Calculated maximum atomic spin moments of crystals that contain oxygen

The table lists the maximum atomic spin moments of 12 crystals that contain oxygen, calculated with vdW-DF-C09 in SIESTA. The calculations used structures previously relaxed with r2SCAN. The mean atomic mass is derived from the formula of each crystal and is not a calculated quantity.

```
crystal    structure  mean atomic mass (u)  max. spin moment of an atom (μB)
BaMo2O6        P-31m                  47.2                              0.73
Ni2GeO4F2       Pnma                  32.4                              0.74
SrMgZrVO6      F-43m                  35.0                              0.84
SrZrVPbO6      F-43m                  53.3                              0.88
KRu2BiO6        Imm2                  54.6                              1.01
TiV3O8          P2/m                  27.4                              1.16
V3MoO8          C2/m                  31.4                              1.30
BaWMoO6         P312                  57.0                              1.39
V3WO8           C2/m                  38.7                              1.51
VWO4          Pmn2_1                  49.8                              1.59
V2GeO4F2        Pnma                  30.7                              1.82
Mn4C3O          R-3m                  34.0                              2.71
```

The largest maximum atomic spin moment in the table belongs to Mn4C3O, at 2.71 μB. The smallest maximum atomic spin moment belongs to BaMo2O6, at 0.73 μB. Within this set, the maximum atomic spin moment does not follow the mean atomic mass in any clear way.

It is not clear from such calculations that all of these crystals can be made, and some of them are purely hypothetical.